Results for crystals of space group Cm: band gap, density and mean nearest-neighbour distance

For 9 crystals of space group Cm, the band gap, density and mean nearest-neighbour distance were computed with VASP 6.6.1 using PBE. The values are collected in the table below. The column for mean atomic mass stands apart from the others, being derived from the formula rather than calculated. With PBE, calculated band gaps usually fall below the measured values. Whether every crystal listed here can actually be made is not something such calculations reveal, and some are known only on paper.

```
crystal      band gap (eV)  density (g/cm³)  mean nearest-neighbour distance (Å)  mean atomic mass (u)
Si4Sn                 0.27            3.326                               2.4092                  46.2
Sc2TiSiO7             3.98            3.326                               1.7897                  25.3
Al3GaB2N6             3.08            3.539                               1.6978                  21.4
Al5Ga3As8             0.88            4.145                               2.4825                  59.0
AlIn5P6               0.81            4.291                               2.4931                  65.6
Ba4Zn2BiSb3           0.25            5.587                               3.0547                 125.4
BeCd3O4               0.25            6.061                               1.9317                  51.3
In3NiSn               0.00            7.330                               2.8384                 104.4
Ta3Nb3As2P4           0.00            9.190                               2.5524                  91.3
```

Of the crystals listed, 3 contain aluminium. Their mean density is 3.992 g/cm³, against 5.803 g/cm³ for the remainder. Broadly speaking, band gap and density move in opposite directions: the crystals whose band gap is larger mostly show a lower density. Counter to this trend, the band gap of Al5Ga3As8 (0.88 eV) is larger than that of Si4Sn (0.27 eV), and yet the density of Al5Ga3As8 (4.145 g/cm³) is higher than that of Si4Sn (3.326 g/cm³).